Calculations with SIESTA at the optB88-vdW level yielded the volume per atom and minimum direct gap reported below for 6 crystals that contain strontium.

```
crystal,volume per atom (Å³),minimum direct gap (eV)
SrO (NiAs type),17.08,3.194
SrHf2PbO6 (P4/mmm),14.28,3.133
SrZr2PbO6 (P4/mmm),14.60,3.005
Sr2RuH6 (Fm-3m),12.14,2.295
SrTi2PbO6 (P4/mmm),12.35,2.008
SrSn2PbO6 (P4/mmm),14.22,1.250
```

The largest minimum direct gap in the table is found for SrO, at 3.194 eV, and the smallest for SrSn2PbO6, at 1.250 eV. Across the table, the minimum direct gap generally follows the volume per atom: where the volume per atom is larger, the minimum direct gap is usually larger too. For SrSn2PbO6 and Sr2RuH6 the tendency does not hold. With 14.22 Å³, the volume per atom of SrSn2PbO6 is larger than the 12.14 Å³ of Sr2RuH6, yet its minimum direct gap, 1.250 eV, is smaller than 2.295 eV. In the series SrTi2PbO6 2.008 eV, SrZr2PbO6 3.005 eV, SrHf2PbO6 3.133 eV, in which a single element is replaced by the next one down its group, the minimum direct gap increases at each step. A similar volume per atom, 14.28 Å³ for SrHf2PbO6 and 14.22 Å³ for SrSn2PbO6, does not imply a similar minimum direct gap: the values are 3.133 eV and 1.250 eV.